Crystals that contain oxygen: band gaps

I calculated the band gaps of 9 crystals that contain oxygen with mBJ, using VASP, and the values are collected in the table below. I should mention that the geometries were relaxed beforehand with PBEsol. The column with the mean atomic mass is taken from the formula, not from the calculations.

```
crystal             mean atomic mass (u)  band gap (eV)
Cs3CuO (P6_3/mmc)                     96          1.925
TaAlPb2O6 (P4/mmm)                    72          2.362
HfSnPb2O6 (P4/m)                      81          3.425
K2HgO2 (I4/mmm)                       62          3.633
HfSO (P2_13)                          76          4.046
Ba2LaTaO6 (Pmm2)                      69          4.100
SrHf2PbO6 (P4/nbm)                    75          4.252
ZrSi2GeO8 (Imm2)                      29          4.388
Sc2O3 (R-3c)                          28          5.438
```

The spread in band gap is set by Sc2O3, at 5.438 eV, and Cs3CuO, at 1.925 eV. I see a general trend: a larger band gap usually comes with a lower mean atomic mass. An exception I noticed is SrHf2PbO6: its band gap of 4.252 eV is above the 3.633 eV of K2HgO2, but its mean atomic mass, 75 u, is higher than the 62 u I get for K2HgO2.